Maximum atomic spin moment, band gap on the k-point mesh and formation energy for crystals that contain manganese: calculated values

Below, the maximum atomic spin moment, band gap on the k-point mesh and formation energy are listed for 9 crystals that contain manganese. These values were obtained from calculations with PBE+U in VASP. A gap below 0.1 eV counts as zero.

```
crystal              max. spin moment of an atom (μB)  gap on the k-point mesh (eV)  formation energy (eV/atom)
Mn4Ir2O9 (P-3c1)                                  4.4                           0.0                       -1.63
MnZnPO5 (C2/c)                                    3.9                           0.6                       -2.29
MnCdGeO5 (C2/c)                                   3.2                           0.7                       -1.82
K3MnSi2O7 (P-1)                                   3.9                           1.0                       -2.60
Cs3Mn2NiO6 (P1)                                   3.8                           1.1                       -1.68
BaMn2Fe2O8 (R-3)                                  4.1                           1.3                       -1.96
Y2MnO4 (Cmce)                                     4.5                           1.7                       -3.23
Sr3Mn2O5F2 (I4/mmm)                               3.7                           1.7                       -2.96
HfMn3B2O8 (Pmc2_1)                                4.6                           2.8                       -2.76
```

The band gap on the k-point mesh ranges from 0.0 eV for Mn4Ir2O9 to 2.8 eV for HfMn3B2O8. The formation energy and the band gap on the k-point mesh broadly run in opposite directions: the crystals with a higher formation energy mostly have a smaller band gap on the k-point mesh. This does not hold for Cs3Mn2NiO6 and MnZnPO5. The formation energy of Cs3Mn2NiO6 is higher (-1.68 eV/atom against -2.29 eV/atom), but its band gap on the k-point mesh is larger, at 1.1 eV against 0.6 eV. A further exception is found for BaMn2Fe2O8 and K3MnSi2O7: BaMn2Fe2O8 has the higher formation energy (-1.96 eV/atom against -2.60 eV/atom), yet its band gap on the k-point mesh is larger than that of K3MnSi2O7 (1.3 eV against 1.0 eV).